For 7 crystals that contain potassium I have computed the band gap, density and volume per atom with revPBE+D3(BJ), using SIESTA. The results are collected in the table below. The mean atomic mass in the table is not a result of the calculations. It follows directly from the chemical formula.

| crystal | band gap (eV) | density (g/cm³) | volume per atom (Å³) | mean atomic mass (u) |
|---|---|---|---|---|
| K2NaAlF6 (Fm-3m) | 7.23 | 2.919 | 13.78 | 24.22 |
| KF (rock salt) | 6.40 | 2.500 | 19.30 | 29.05 |
| K2Na3F5 (R-3m) | 6.28 | 2.625 | 15.32 | 24.22 |
| KCdCl3 (cubic perovskite) | 1.99 | 2.994 | 28.60 | 51.57 |
| CsKCd2Cl6 (Fm-3m) | 1.94 | 3.455 | 29.30 | 60.95 |
| CsKAgSbCl6 (F-43m) | 1.38 | 3.320 | 30.72 | 61.43 |
| K2AgSbCl6 (Fm-3m) | 1.34 | 2.880 | 30.02 | 52.05 |

The volume per atom ranges from 13.78 Å³ for K2NaAlF6 to 30.72 Å³ for CsKAgSbCl6. On the whole, crystals with a higher mean atomic mass also have a larger volume per atom, although the rule is not without exceptions. A counterexample: CsKCd2Cl6 (mean atomic mass 60.95 u, volume per atom 29.30 Å³) and K2AgSbCl6 (mean atomic mass 52.05 u, volume per atom 30.02 Å³). The mean atomic mass of CsKCd2Cl6 is higher, yet its volume per atom is smaller. Among the crystals that contain chlorine, of which there are 4, the volume per atom averages 29.66 Å³, while among the rest it averages 16.13 Å³.